**Mean nearest-neighbour distance, transverse speed of sound and longitudinal speed of sound for a set of crystals that contain selenium**

Each row gives one of 6 crystals that contain selenium. The columns hold the mean nearest-neighbour distance, transverse speed of sound and longitudinal speed of sound, as calculated with PET-MAD-S 1.6 in UPET 0.3.1.

\begin{tabular}{lrrr}
\hline
crystal & mean nearest-neighbour distance (Å) & transverse speed of sound (km/s) & longitudinal speed of sound (km/s) \\
\hline
Pd4Sb4Te3Se (R3) & 2.699 & 1.906 & 3.74 \\
Hg5Te3Se2 (R3m) & 2.748 & 1.149 & 2.65 \\
Pb2SeS (Fd-3m) & 3.023 & 1.780 & 3.30 \\
HgCdSe2 (Pmn2\_1) & 2.660 & 1.478 & 3.17 \\
Bi2Sb2Te3Se3 (Cm) & 2.879 & 1.472 & 2.57 \\
Be2Cd4Te5Se (Pmm2) & 2.622 & 1.874 & 3.59 \\
\hline
\end{tabular}

A higher longitudinal speed of sound usually goes with a higher transverse speed of sound here. This is a tendency, not a strict rule. Hg5Te3Se2 and Bi2Sb2Te3Se3 do not fit the tendency. The longitudinal speed of sound is 2.65 km/s for Hg5Te3Se2 and 2.57 km/s for Bi2Sb2Te3Se3. The transverse speed of sound is 1.149 km/s for Hg5Te3Se2 and 1.472 km/s for Bi2Sb2Te3Se3, so the transverse speed of sound of Hg5Te3Se2 is lower.